## Calculated mean nearest-neighbour distance and density for crystals that contain nitrogen

For this part of the report, 9 crystals that contain nitrogen were calculated with PBEsol in VASP, and their mean nearest-neighbour distance and density are given in the table.

```
crystal	structure	mean nearest-neighbour distance (Å)	density (g/cm³)
Al4AsN3	Cm	1.97	3.58
YAl2InN4	I-4	1.98	4.94
ScTiN2	P3m1	2.15	4.95
YScGa2N4	P3m1	2.01	5.01
YMo4N5	P4/mmm	1.93	5.13
Sc2ZrN3	Immm	2.25	5.43
ZrHfNb2N4	Pmm2	2.21	9.70
HfNbCN	P4/mmm	2.23	11.02
Zr2Ta3NbN3	Cm	2.16	11.48
```

Of all the crystals in the table, Sc2ZrN3 had the largest mean nearest-neighbour distance (2.25 Å), and YMo4N5 had the smallest mean nearest-neighbour distance (1.93 Å). When the crystals were compared, those with a higher density mostly also had a larger mean nearest-neighbour distance. The trend was broken by Zr2Ta3NbN3 and Sc2ZrN3: although the density of Zr2Ta3NbN3 (11.48 g/cm³) was higher than that of Sc2ZrN3 (5.43 g/cm³), its mean nearest-neighbour distance (2.16 Å) was smaller than that of Sc2ZrN3 (2.25 Å).